For 7 crystals of space group Pmm2 we calculated the lattice parameter a, degree of spin polarisation near the Fermi level and density with PBE, using CP2K. The results are collected in the table below.

| crystal | a (Å) | degree of spin polarisation (%) | density (g/cm³) |
|---|---|---|---|
| KTiSO | 3.515 | 97 | 2.5 |
| KTiSeO | 3.570 | 99 | 3.1 |
| KTiTeO | 3.614 | 74 | 3.4 |
| Ti3Al3Ru2 | 3.183 | 3 | 5.9 |
| ZrRuPb2O6 | 4.097 | 62 | 8.4 |
| TaFePb2O6 | 3.973 | 58 | 9.3 |
| TiCo3Ni3W | 3.534 | 52 | 10.4 |

Sorting by degree of spin polarisation near the Fermi level and by density gives broadly opposite orders, since crystals with a higher degree of spin polarisation near the Fermi level tend to have a lower density. When TaFePb2O6 and Ti3Al3Ru2 are compared, the tendency is reversed: TaFePb2O6 has the higher degree of spin polarisation near the Fermi level, 58 % against 3 %, yet its density is higher, 9.3 g/cm³ against 5.9 g/cm³. For the 3 crystals that contain potassium, the mean degree of spin polarisation near the Fermi level comes to 90 %. For all others it comes to 44 %. The degree of spin polarisation near the Fermi level spans a range from 3 % for Ti3Al3Ru2 up to 99 % for KTiSeO.

As a rule, PBE yields slightly larger volumes than measurement, and therefore slightly lower densities.